## Computed minimum direct gap, effective hole mass, mean nearest-neighbour distance and effective electron mass across crystals that contain boron

Here are 8 crystals that contain boron with their minimum direct gap, effective hole mass, mean nearest-neighbour distance and effective electron mass, all calculated with PBE+D3(BJ) in VASP 6.6.1.

```
crystal     structure  minimum direct gap (eV)  hole mass (mₑ)  mean nearest-neighbour distance (Å)  electron mass (mₑ)
AlB5N6            R32                     3.76             1.0                               1.4867                 1.0
InB3N4          P-43m                     3.42             1.0                               1.7077                 0.9
AlB6N7           Fmm2                     3.68             1.1                               1.4661                 0.5
Al3B3As2N4       Amm2                     1.06             0.4                               1.6346                 0.4
AlB7P8          P-6m2                     0.68             0.5                               1.8821                 0.4
Ga2InBN4           Cm                     1.06             0.4                               1.7774                 0.2
AlB5As6          Amm2                     0.68             0.5                               1.9827                 0.1
B4AsN3          P-6m2                     0.40             0.1                               1.6207                 0.1
```

The effective hole mass ranges from 0.1 mₑ for B4AsN3 up to 1.1 mₑ for AlB6N7. On the whole, the minimum direct gap rises with the effective hole mass: where the effective hole mass is larger, the minimum direct gap tends to be larger too. AlB7P8 and Al3B3As2N4 go against this: AlB7P8 has the larger effective hole mass (0.5 mₑ against 0.4 mₑ), yet its minimum direct gap is smaller, 0.68 eV against 1.06 eV. Of the crystals in the table, 3 contain arsenic. Their mean effective hole mass is 0.3 mₑ, against 0.8 mₑ for the others.